For this numerical experiment the band gaps of 9 crystals of space group Cm were calculated with PBE, using GPAW 26.7.0, and the results are collected in the following table. The geometries entering the calculations had been obtained earlier by relaxation with PBEsol. The mean atomic mass in the table is not a result of the calculations but follows directly from the chemical formula.

| crystal | band gap (eV) | mean atomic mass (u) |
|---|---|---|
| Al4GaAs2P3 | 1.28 | 42.04 |
| Nb3Si4Ge2C5 | 0.00 | 42.60 |
| MgCd4O5 | 0.18 | 55.39 |
| Cs6ZnSnS6 | 2.01 | 83.85 |
| Ta2W3MoC6 | 0.00 | 90.12 |
| In3CuSn | 0.00 | 105.34 |
| GePb3C2 | 0.00 | 119.71 |
| Bi3SbTe3S3 | 0.70 | 122.77 |
| Ge2Bi2Te4Se | 0.33 | 128.07 |

The values of mean atomic mass give no useful indication of the band gap within this set of crystals. With mean atomic mass values of 42.04 u and 42.60 u, Al4GaAs2P3 and Nb3Si4Ge2C5 are nearly equal in this respect, while their band gap values, 1.28 eV and 0.00 eV, are clearly apart. Splitting the table into the 3 crystals that contain carbon and the rest, we obtain mean band gap values of 0.00 eV and 0.75 eV, respectively. The band gaps obtained here with PBE are likely smaller than measured ones, as is usual for this method.